For each of 6 films with (110) faces that contain tin, the table gives the minimum direct gap and ionisation energy, computed with LDA using the GPAW 26.7.0 code.

| crystal | crystal structure | film | minimum direct gap (eV) | ionisation energy (eV) |
|---|---|---|---|---|
| SnPb2TeSe2(110) | I4/mmm | 9.2 Å | 0.2 | 4.27 |
| ZnSnSb2(110) | I-42d | 4.4 Å | 0.8 | 4.96 |
| ZnSnP2(110) | I-42d | 7.9 Å | 1.0 | 5.30 |
| ZrSnS4(110) | Imma | 10.2 Å | 1.1 | 6.35 |
| SnS2(110) | I-42d | 7.6 Å | 1.2 | 6.37 |
| Sn(110) | diamond | 4.7 Å, H-capped | 1.6 | 5.02 |

A larger minimum direct gap tends to go with a higher ionisation energy in this table. The trend is not without exceptions. The minimum direct gap of Sn(110) is larger than that of ZrSnS4(110), 1.6 eV compared with 1.1 eV, but the ionisation energy of Sn(110) is lower: 5.02 eV against 6.35 eV. No crystal in the table has a minimum direct gap above that of Sn(110), which comes to 1.6 eV, and none falls below that of SnPb2TeSe2(110), at 0.2 eV.